Using LDA calculations run in CP2K, the mean nearest-neighbour distance and electron affinity were determined for 7 films with (100) faces. The results are shown below.

```
crystal       crystal structure                     film  mean nearest-neighbour distance (Å)  electron affinity (eV)
HgSO4(100)               Pmn2_1                    9.8 Å                                 1.61                     6.4
ScBSe3(100)               I-4m2                    3.6 Å                                 2.13                     4.8
GaInSeS(100)             Pmn2_1                    3.9 Å                                 2.45                     4.6
Sn2SeS(100)              Pmn2_1                    4.1 Å                                 2.64                     4.3
ZrO2(100)                Pca2_1                    5.3 Å                                 1.99                     4.1
GeTe(100)                     –  12 Å, Ge at the surface                                 2.73                     4.0
GeSnTe2(100)                  –  12 Å, Sn at the surface                                 2.85                     3.8
```

In these crystals, a larger mean nearest-neighbour distance generally goes along with a smaller electron affinity. Comparing GaInSeS(100) with ZrO2(100) shows a departure from the tendency: GaInSeS(100) has the larger mean nearest-neighbour distance (2.45 Å versus 1.99 Å) but the larger electron affinity (4.6 eV versus 4.1 eV). The mean nearest-neighbour distance ranges from 1.61 Å for HgSO4(100) to 2.85 Å for GeSnTe2(100).